For 15 crystals that contain iron, maximum atomic spin moment and degree of spin polarisation near the Fermi level were calculated with WC using SIESTA. The results are tabulated below. The underlying structures come from a prior relaxation with PBE. The mean atomic mass column follows directly from each formula and was not calculated.

```
crystal	structure	max. spin moment of an atom (μB)	mean atomic mass (u)	degree of spin polarisation (%)
Fe4Ni2Pt	R-3m	2.91	76.5	74.1
Fe4CoNi2	R-3m	2.82	57.1	73.6
Fe3Co2Ni	Cmmm	2.82	57.3	69.7
Fe4Ni2Cu	R-3m	2.81	57.8	68.4
FeCoB2	Pmn2_1	1.33	34.1	66.3
Fe3Ni4	C2/m	2.73	57.5	66.0
FeCo2Pt3	C2/m	3.12	126.5	65.5
FeNi3	Pmmn	2.87	58.0	63.0
Fe5CuPt2	Cmmm	2.83	91.6	61.5
MnFe3B4	Pm	1.63	33.2	61.5
FeNi2Pt	Pmmm	2.91	92.1	61.4
Fe5NiPt2	Cmmm	2.80	91.0	59.8
MnFe2CoNi2	P2/m	3.25	57.2	48.5
MnFe3Pt4	I4/mmm	3.59	125.3	42.9
MnFe4Ni2	R-3m	2.63	56.5	28.2
```

Crystals with a larger maximum atomic spin moment mostly have a higher mean atomic mass. One exception is MnFe2CoNi2 compared with Fe5NiPt2: its maximum atomic spin moment is larger (3.25 μB against 2.80 μB), but its mean atomic mass is lower (57.2 u against 91.0 u).